Below are formation energy, elastic constant C13 and shear modulus of 7 crystals that contain tantalum. All values were calculated in UPET 0.3.1 with PET-OMAD-S.

| crystal | formation energy (eV/atom) | C13 (GPa) | shear modulus (GPa) |
|---|---|---|---|
| Ta2Rh (I4/mcm) | −0.30 | 154 | 54.62 |
| Ta6AlSnC4 (P-6m2) | −0.57 | 170 | 91.69 |
| TaNb5CN5 (P3m1) | −1.10 | 233 | 132.13 |
| TaWMoN3 (P3m1) | −0.73 | 238 | 147.31 |
| TaNb2VC4 (I-4m2) | −0.58 | 137 | 150.24 |
| Ta3Nb2VN6 (P31m) | −1.29 | 154 | 164.12 |
| HfTaC2 (P4/mmm) | −0.89 | 95 | 168.00 |

At −0.30 eV/atom, the formation energy of Ta2Rh is the highest formation energy in the table. At −1.29 eV/atom, that of Ta3Nb2VN6 is the lowest formation energy. As the shear modulus rises, the formation energy mostly falls. Compared with TaNb5CN5, TaNb2VC4 has the higher shear modulus (150.24 GPa against 132.13 GPa), yet its formation energy of −0.58 eV/atom is higher than the −1.10 eV/atom of TaNb5CN5. Averaged over the 3 crystals that contain nitrogen, the formation energy is −1.04 eV/atom. Over the others it is −0.58 eV/atom.